Minimum optical phonon frequency and lattice parameter b across crystals of space group P2_1/c

This entry collects minimum optical phonon frequency and lattice parameter b of 11 crystals of space group P2_1/c. We calculated everything with PBEsol, using Quantum ESPRESSO.

| crystal | min. optical phonon at Γ (cm⁻¹) | b (Å) |
|---|---|---|
| ZrHfO4 | 87.49 | 4.84 |
| OsP4 | 144.26 | 4.67 |
| TiGeO4 | 38.72 | 4.50 |
| HfSe2 | 54.35 | 6.67 |
| LiBO2 | 96.41 | 4.37 |
| TiO2 | 137.56 | 4.86 |
| RuP4 | 185.95 | 4.66 |
| SnSiO4 | 136.77 | 4.55 |
| NaCO2 | 58.95 | 5.26 |
| CaMgO4 | 99.80 | 5.02 |
| ZrO2 | 107.34 | 5.21 |

Sorting by lattice parameter b leaves the minimum optical phonon frequency column without any clear trend. RuP4 comes out with the highest minimum optical phonon frequency, 185.95 cm⁻¹. The lowest minimum optical phonon frequency belongs to TiGeO4, at 38.72 cm⁻¹.